Calculated heat capacity at 300 K, bulk modulus, entropy at 298 K and shear modulus of crystals of space group Cm

This table gives calculated heat capacity at 300 K, bulk modulus, entropy at 298 K and shear modulus for 18 crystals of space group Cm. The method is PBEsol, and the calculations were done in VASP 6.6.1.

| crystal | isobaric heat capacity at 300 K (J/(K·mol of atoms)) | bulk modulus (GPa) | entropy at 298 K (J/(K·mol of atoms)) | shear modulus (GPa) |
|---|---|---|---|---|
| B4P3N | 14.27 | 190.76 | 9.56 | 160.6 |
| GaAlN2 | 16.59 | 195.92 | 13.48 | 112.9 |
| Ga3AlN4 | 17.22 | 192.29 | 15.00 | 110.3 |
| Ba2AlGaSi2H2 | 18.84 | 53.32 | 25.29 | 41.8 |
| GaInN2 | 18.90 | 156.42 | 19.96 | 74.2 |
| Zn3CdS4 | 22.79 | 72.46 | 31.50 | 28.0 |
| Ga3SbAsP | 23.11 | 66.79 | 33.15 | 41.0 |
| CdHgS2 | 23.33 | 60.64 | 40.18 | 16.5 |
| In3SbAsP | 23.63 | 53.61 | 39.12 | 25.7 |
| Cd2TeS | 23.88 | 48.67 | 42.65 | 14.3 |
| MgCdTe2 | 23.94 | 38.64 | 43.60 | 12.1 |
| Mg6SbAs3 | 23.95 | 53.14 | 33.74 | 21.5 |
| ZnCdSe2 | 23.95 | 57.41 | 40.13 | 19.9 |
| Ba2Mg4BiAs3 | 24.04 | 44.69 | 36.90 | 30.7 |
| Ca2Mg3CdSb4 | 24.21 | 43.33 | 38.38 | 26.5 |
| Cd4Te3Se | 24.32 | 43.36 | 46.92 | 13.7 |
| Ba2Mg4Bi3As | 24.34 | 37.99 | 41.29 | 24.6 |
| Na2In2Se3S | 24.63 | 43.92 | 38.40 | 26.3 |

The shear modulus mostly runs against the entropy at 298 K. A higher entropy at 298 K usually comes with a lower shear modulus. Compare Na2In2Se3S with Mg6SbAs3. With 38.40 J/(K·mol of atoms) against 33.74 J/(K·mol of atoms), Na2In2Se3S has the higher entropy at 298 K. Its shear modulus, however, is higher, at 26.3 GPa against 21.5 GPa.

Ba2Mg4Bi3As and ZnCdSe2 also go against the tendency. Ba2Mg4Bi3As has the higher entropy at 298 K (41.29 J/(K·mol of atoms) against 40.13 J/(K·mol of atoms)), yet its shear modulus is higher than that of ZnCdSe2: 24.6 GPa against 19.9 GPa. The shear modulus ranges from 12.1 GPa for MgCdTe2 to 160.6 GPa for B4P3N.